### The density and volume per atom of crystals that contain selenium

The values in the table below are the density and volume per atom of 14 crystals that contain selenium, calculated with PBEsol using VASP. Unlike the other columns, the mean atomic mass was not calculated but simply taken from the formula.

| crystal | structure | density (g/cm³) | mean atomic mass (u) | volume per atom (Å³) |
|---|---|---|---|---|
| Co4Se5S3 | R3 | 6.86 | 60.6 | 14.657 |
| ZnCdSe2 | R-3m | 6.86 | 83.9 | 20.311 |
| Ag2Se | I4/mmm | 7.86 | 98.2 | 20.756 |
| Mg4P2Se | P4/mmm | 2.67 | 34.0 | 21.177 |
| NbCuSe3 | C2/m | 5.88 | 78.7 | 22.216 |
| Cr2AlSbSe6 | R3 | 5.27 | 72.7 | 22.898 |
| ZrCdAu6Se3S3 | R3 | 8.85 | 122.8 | 23.025 |
| HgPbSeS | P4/mmm | 8.86 | 129.7 | 24.302 |
| MnHgSeS | Cm | 6.25 | 91.6 | 24.357 |
| YAuSe2 | P3m1 | 7.09 | 111.0 | 26.000 |
| Sn3PbSe4 | Pm-3m | 6.81 | 109.9 | 26.792 |
| TlSbSe2 | R-3m | 7.30 | 121.0 | 27.523 |
| MgCdHgSe3 | P3m1 | 5.72 | 95.7 | 27.777 |
| MgCdTeSe | P3m1 | 4.67 | 85.8 | 30.515 |

Of all the crystals in the table, HgPbSeS has the highest density, at 8.86 g/cm³, while Mg4P2Se has the lowest, at 2.67 g/cm³. The density follows the mean atomic mass fairly well, in the sense that crystals whose mean atomic mass is higher mostly have a higher density too.

Not every pair fits, though. MgCdHgSe3 has a mean atomic mass of 95.7 u and Co4Se5S3 one of 60.6 u, so MgCdHgSe3 is the one with the higher mean atomic mass, and still its density of 5.72 g/cm³ is lower than the 6.86 g/cm³ of Co4Se5S3. You might expect MgCdHgSe3 to be denser than Co4Se5S3, given its heavier atoms. It is less dense because those atoms take up more room, 27.777 Å³ per atom against 14.657 Å³. As density is the mean atomic mass divided by the volume per atom, the volume difference outweighs the mass difference. If you separate out the 3 crystals that contain magnesium, their mean density is 4.35 g/cm³, against 7.08 g/cm³ for the remaining ones.